Here are 16 crystals that contain copper, each with its Fermi velocity and mean nearest-neighbour distance. The numbers come from calculations with LDA, run in VASP 6.6.1.

\begin{tabular}{lrrr}
\hline
crystal & structure & mean Fermi velocity (×10⁵ m/s) & mean nearest-neighbour distance (Å) \\
\hline
InCuAgSn & P3m1 & 9.875 & 2.58 \\
CuSn & NiAs type & 11.706 & 2.56 \\
ZnCu & R-3m & 11.509 & 2.55 \\
CuIr & Cmmm & 4.332 & 2.54 \\
CuPt & Amm2 & 4.546 & 2.53 \\
Cu3Ru & P4/mmm & 4.386 & 2.50 \\
ZnCu & Pmma & 11.765 & 2.50 \\
NiCuRu2 & P3m1 & 3.263 & 2.49 \\
NiCuRu2 & Cm & 2.558 & 2.49 \\
MnNi2Cu & Cmmm & 2.573 & 2.45 \\
Cu2PdSn & P-6m2 & 7.671 & 2.45 \\
CoCu & Cmmm & 2.871 & 2.38 \\
CuPbO2 & P4/mmm & 4.664 & 2.10 \\
CuHgO2 & P3m1 & 1.982 & 1.96 \\
ZnCuO2 & P3m1 & 2.277 & 1.92 \\
GaCuO2 & P3m1 & 1.242 & 1.88 \\
\hline
\end{tabular}

As a rule, the mean nearest-neighbour distance is larger where the Fermi velocity is higher. CuPbO2 and NiCuRu2 (Cm) go against this tendency. CuPbO2 has the higher Fermi velocity, 4.664 ×10⁵ m/s against 2.558 ×10⁵ m/s. Yet its mean nearest-neighbour distance is smaller, 2.10 Å against 2.49 Å. Cu2PdSn and CuIr also go against the trend. Cu2PdSn has the higher Fermi velocity, at 7.671 ×10⁵ m/s against 4.332 ×10⁵ m/s. Yet its mean nearest-neighbour distance of 2.45 Å is smaller than the 2.54 Å of CuIr. The mean Fermi velocity comes to 9.751 ×10⁵ m/s for the 3 crystals that contain tin. It comes to 4.459 ×10⁵ m/s for all the others. The Fermi velocity is highest for ZnCu (Pmma) (11.765 ×10⁵ m/s) and lowest for GaCuO2 (1.242 ×10⁵ m/s).